## Calculated density, density of states near the Fermi level and mean nearest-neighbour distance for crystals of space group R3m that contain sulfur

The table below lists the density, density of states near the Fermi level and mean nearest-neighbour distance of 6 crystals of space group R3m that contain sulfur, which I calculated with PBE in VASP. The mean atomic mass in the table is not a calculated result. It follows from the formula.

| crystal | mean atomic mass (u) | density (g/cm³) | DOS within 0.2 eV of the Fermi level (states/eV per atom) | mean nearest-neighbour distance (Å) |
|---|---|---|---|---|
| MgCu4S5 | 43.88 | 3.9 | 0.803 | 2.2813 |
| K5AuCS | 54.57 | 2.3 | 0.849 | 2.7810 |
| Cu4TeSeS2 | 65.61 | 5.4 | 0.767 | 2.3120 |
| CuGe3Se3S | 68.80 | 5.6 | 0.450 | 2.6435 |
| CrTlS2 | 80.12 | 6.0 | 0.399 | 2.5870 |
| InAuSeS | 105.71 | 8.2 | 0.495 | 2.7493 |

K5AuCS has the highest density of states near the Fermi level in the table, 0.849 states/eV per atom, and CrTlS2 has the lowest density of states near the Fermi level, 0.399 states/eV per atom. Sorting by density of states near the Fermi level roughly reverses the order by density, since higher densities of states near the Fermi level tend to come with lower densities. I note InAuSeS against CuGe3Se3S as an exception: the density of states near the Fermi level is 0.495 states/eV per atom vs. 0.450 states/eV per atom, so the density of states near the Fermi level of InAuSeS is higher, while its density, 8.2 g/cm³, is higher than the 5.6 g/cm³ I get for CuGe3Se3S.

The densities are PBE values. Because PBE usually gives slightly larger volumes than measured, they are probably slightly low.